## Table of density of states near the Fermi level, work function and net spin moment per atom for films that contain iron

The density of states near the Fermi level, work function and net spin moment per atom shown here for 12 films that contain iron come from LDA calculations run in Quantum ESPRESSO. All geometries were relaxed with PBEsol first, and the values here were calculated on those.

```json
[
  {"crystal": "FeB(001)", "crystal structure": "Cmcm", "film": "7.4 Å", "DOS within 0.2 eV of the Fermi level (states/eV per atom)": 0.81, "work function (eV)": 5.4, "net moment per atom (μB)": 0.6},
  {"crystal": "FePt2Ru(110)", "crystal structure": "–", "film": "8 Å, Ru at the surface", "DOS within 0.2 eV of the Fermi level (states/eV per atom)": 1.52, "work function (eV)": 5.6, "net moment per atom (μB)": 0.7},
  {"crystal": "FeRu2(0001)", "crystal structure": "–", "film": "13 Å, Fe at the surface", "DOS within 0.2 eV of the Fermi level (states/eV per atom)": 1.38, "work function (eV)": 4.9, "net moment per atom (μB)": 0.8},
  {"crystal": "Fe2O3(0001)", "crystal structure": "R-3c", "film": "6.6 Å", "DOS within 0.2 eV of the Fermi level (states/eV per atom)": 0.86, "work function (eV)": 4.6, "net moment per atom (μB)": 0.9},
  {"crystal": "FeNi3Pt(100)", "crystal structure": "–", "film": "7 Å, Pt at the surface", "DOS within 0.2 eV of the Fermi level (states/eV per atom)": 1.42, "work function (eV)": 5.6, "net moment per atom (μB)": 1.0},
  {"crystal": "FeNi4(100)", "crystal structure": "–", "film": "7 Å, Ni at the surface", "DOS within 0.2 eV of the Fermi level (states/eV per atom)": 1.42, "work function (eV)": 5.2, "net moment per atom (μB)": 1.1},
  {"crystal": "FeNiPd(010)", "crystal structure": "Imm2", "film": "5.3 Å", "DOS within 0.2 eV of the Fermi level (states/eV per atom)": 1.24, "work function (eV)": 4.9, "net moment per atom (μB)": 1.4},
  {"crystal": "FeRh(0001)", "crystal structure": "–", "film": "9 Å, Fe at the surface", "DOS within 0.2 eV of the Fermi level (states/eV per atom)": 1.65, "work function (eV)": 4.9, "net moment per atom (μB)": 1.4},
  {"crystal": "FeCoNi(0001)", "crystal structure": "–", "film": "12 Å, Fe at the surface", "DOS within 0.2 eV of the Fermi level (states/eV per atom)": 1.43, "work function (eV)": 5.5, "net moment per atom (μB)": 1.5},
  {"crystal": "FePt(110)", "crystal structure": "–", "film": "8 Å, Fe at the surface", "DOS within 0.2 eV of the Fermi level (states/eV per atom)": 1.16, "work function (eV)": 5.3, "net moment per atom (μB)": 1.7},
  {"crystal": "FeNi(110)", "crystal structure": "P4/mmm", "film": "8.7 Å", "DOS within 0.2 eV of the Fermi level (states/eV per atom)": 0.90, "work function (eV)": 5.0, "net moment per atom (μB)": 1.7},
  {"crystal": "FeCo(110)", "crystal structure": "CsCl type", "film": "9.9 Å", "DOS within 0.2 eV of the Fermi level (states/eV per atom)": 0.71, "work function (eV)": 5.2, "net moment per atom (μB)": 2.2}
]
```

The mean work function is 5.5 eV across the 3 crystals that contain platinum, compared with 5.1 eV across the others. Knowing the density of states near the Fermi level of a crystal here doesn't tell you much about its work function.